For 11 films that contain oxygen I computed the band gap, ionisation energy and electron affinity using HSEsol as implemented in the unnamed plane-wave code. The values are collected below. The crystal structures were relaxed beforehand with r2SCAN, not with the method used here.

```
crystal	crystal structure	film	band gap (eV)	ionisation energy (eV)	electron affinity (eV)
MgZnO2(010)	C2/m	4.5 Å	1.61	5.26	3.7
NaIO4(001)	I4_1/a	5.7 Å	4.36	9.55	5.2
MgZn4O5(100)	C2/m	17.4 Å	1.17	5.60	4.4
Cs2O(11-20)	R-3m	8.2 Å	1.65	2.62	1.0
MgTiO3(0001)	R-3	18.5 Å	5.25	6.81	1.6
TaVO5(010)	P2_1/m	7.5 Å	3.15	7.77	4.6
CdO(001)	P4_2/mnm	7.2 Å	1.76	6.60	4.8
LiNbO3(001)	C2/c	4.9 Å	4.49	7.37	2.9
Mg3Zn2CdO6(10-10)	P31m	10.0 Å	3.30	6.91	3.6
TiZnO3(0001)	R-3	18.4 Å	4.80	7.43	2.6
ThSiO4(110)	I4_1/amd	10.1 Å	5.76	8.10	2.3
```

Of all entries, NaIO4(001) comes out with the highest ionisation energy (9.55 eV), while Cs2O(11-20) has the lowest (2.62 eV). I see the band gap and the ionisation energy rising together in most cases: a crystal with a larger band gap usually has a higher ionisation energy. An exception I find is MgTiO3(0001), whose band gap (5.25 eV) is larger than that of TaVO5(010) (3.15 eV) while its ionisation energy (6.81 eV) is lower than that of TaVO5(010) (7.77 eV).